### Defect formation energy and maximum shift of a host atom of lithium interstitials in crystals that contain antimony

The data cover 14 lithium interstitials in crystals that contain antimony. For each one the table gives the defect formation energy and maximum shift of a host atom. We calculated them with PBEsol, using VASP 6.6.1.

```
crystal     crystal structure                             defect  defect formation energy (eV)  max. shift of a host atom (Å)
CrSb2                  I4/mcm  Li interstitial, cell of 25 atoms                          1.76                          0.341
AlSb              zinc blende  Li interstitial, cell of 33 atoms                          0.27                          0.075
AlB4Sb4N                  R3m  Li interstitial, cell of 31 atoms                          0.12                          0.819
Al2SbAs                   R3m  Li interstitial, cell of 29 atoms                          0.06                          0.096
YSb                 rock salt  Li interstitial, cell of 33 atoms                          0.05                          0.189
GaSb              zinc blende  Li interstitial, cell of 33 atoms                         -0.12                          0.088
Li7SbO6                    R3  Li interstitial, cell of 29 atoms                         -0.20                          1.984
Mg3Sb2                  P-3m1  Li interstitial, cell of 46 atoms                         -0.23                          0.129
Al2Ga2Sb3P               Amm2  Li interstitial, cell of 33 atoms                         -0.23                          0.125
GaIn2Sb3                 P3m1  Li interstitial, cell of 25 atoms                         -0.32                          0.112
GaInSbP                  Pmm2  Li interstitial, cell of 33 atoms                         -0.35                          0.146
GaInSb2                 P-4m2  Li interstitial, cell of 33 atoms                         -0.56                          0.066
Li2TaSbO6                  R3  Li interstitial, cell of 41 atoms                         -0.63                          0.482
TaSbO5                   Amm2  Li interstitial, cell of 29 atoms                         -2.49                          0.206
```

The largest maximum shift of a host atom belongs to the Li interstitial in Li7SbO6 (1.984 Å). The smallest maximum shift of a host atom belongs to the Li interstitial in GaInSb2 (0.066 Å). In this table, the defect formation energy says little about the maximum shift of a host atom. Mean maximum shift of a host atom: 0.891 Å for the 3 crystals that contain oxygen, 0.199 Å for the others. Each defect is neutral. The reference for added or removed atoms is the pure element.